## Log entry, crystals that contain gallium: bulk modulus, band gap and formation energy

We ran PBE calculations in the unnamed code on 10 crystals that contain gallium and collected their bulk modulus, band gap and formation energy in the table below. With PBE, calculated band gaps usually come out smaller than measured ones.

| crystal | structure | bulk modulus (GPa) | band gap (eV) | formation energy (eV/atom) |
|---|---|---|---|---|
| Ga2O3 | R-3c | 199.6 | 2.4 | -1.7936 |
| Ga2CdO4 | spinel | 155.1 | 1.6 | -1.6197 |
| GaInCdO4 | Imma | 136.5 | 1.1 | -1.5092 |
| GaInO3 | C2/m | 131.4 | 1.5 | -1.6958 |
| GaIn3Cd2O8 | R-3m | 130.4 | 1.0 | -1.4655 |
| Sc2Ta2GaAs | F222 | 130.2 | 0.0 | -0.5120 |
| AlGaSbN | Pmm2 | 62.5 | 0.0 | -0.1231 |
| Ga2SbAs | Pmc2_1 | 51.4 | 0.0 | -0.2233 |
| AlGa2InSb3As | Cm | 45.4 | 0.0 | -0.1590 |
| GaIn4Bi5 | I-4m2 | 31.1 | 0.0 | 0.0163 |

Crystals with a higher formation energy tend to have a lower bulk modulus, though this is a tendency and not a strict rule. For Ga2CdO4 and GaInO3 the rule breaks down. The formation energy is -1.6197 eV/atom for Ga2CdO4 and -1.6958 eV/atom for GaInO3, while the bulk modulus is 155.1 GPa for Ga2CdO4 and 131.4 GPa for GaInO3, so the bulk modulus of Ga2CdO4 is higher. The 5 crystals that contain oxygen have a mean bulk modulus of 150.6 GPa. The others average 64.1 GPa.